For 14 crystals of space group R32, the electronic permittivity and elastic constant C13 were calculated with VASP at the PBE level and are given in the table.

| crystal | electronic relative permittivity | C13 (GPa) |
|---|---|---|
| ScGaO3 | 4.66 | 116 |
| AlGaO3 | 3.81 | 112 |
| YAlO3 | 3.93 | 112 |
| AlInO3 | 4.16 | 109 |
| ScInO3 | 4.77 | 108 |
| ZnSiO3 | 3.92 | 101 |
| MgSiO3 | 3.26 | 96 |
| MgGeO3 | 3.87 | 89 |
| ZrCdO3 | 5.00 | 87 |
| SiO2 | 2.11 | 62 |
| BaSc2B2O7 | 2.77 | 52 |
| Ca2SiCO6 | 2.85 | 44 |
| GeO2 | 2.48 | 38 |
| SnO2 | 2.65 | 24 |

The electronic permittivity and the elastic constant C13 tend to increase together: crystals with a higher electronic permittivity mostly have a higher elastic constant C13. This does not hold for ZrCdO3 and AlGaO3: ZrCdO3 has the higher electronic permittivity of the two, 5.00 compared with 3.81, while its elastic constant C13 of 87 GPa is lower than the 112 GPa of AlGaO3.